We calculated Fermi velocity and density of states near the Fermi level for 15 crystals that contain carbon. The method was PBEsol, and the program was GPAW 26.7.0. The mean atomic mass column is derived from the formula alone.

| crystal | structure | mean Fermi velocity (×10⁵ m/s) | mean atomic mass (u) | DOS within 0.2 eV of the Fermi level (states/eV per atom) |
|---|---|---|---|---|
| ZrHfCN | R3m | 8.54 | 73.93 | 0.2 |
| Zr2SiC | R-3m | 5.78 | 55.64 | 0.3 |
| ScZrC2 | R-3m | 5.68 | 40.05 | 0.5 |
| Ta2GaC | R3m | 5.42 | 110.91 | 0.3 |
| HfMoCN | R3m | 5.22 | 75.11 | 0.4 |
| TiVCN | P4/mmm | 4.92 | 31.21 | 0.5 |
| Nb2GaC | R3m | 4.81 | 66.89 | 0.4 |
| Hf2HC | R-3m | 4.40 | 92.50 | 0.5 |
| ZrMoC2 | P-6m2 | 4.33 | 52.80 | 0.2 |
| MoSiC2 | P3m1 | 3.71 | 37.01 | 0.4 |
| HfGeSnC | P3m1 | 3.71 | 95.46 | 0.5 |
| RuWC | R3m | 3.38 | 98.97 | 0.6 |
| TiRuCN | P4/mmm | 3.33 | 43.74 | 0.9 |
| HfCrSiC | R3m | 2.34 | 67.65 | 0.6 |
| ZnCo2C | Heusler | 1.95 | 48.81 | 0.7 |

The highest Fermi velocity belongs to ZrHfCN. The lowest belongs to ZnCo2C. Where the Fermi velocity is higher, the density of states near the Fermi level is usually lower. One exception involves ScZrC2 and ZrMoC2. Of the two, ScZrC2 has the higher Fermi velocity, 5.68 ×10⁵ m/s to 4.33 ×10⁵ m/s. Its density of states near the Fermi level, at 0.5 states/eV per atom, is higher than the 0.2 states/eV per atom of ZrMoC2.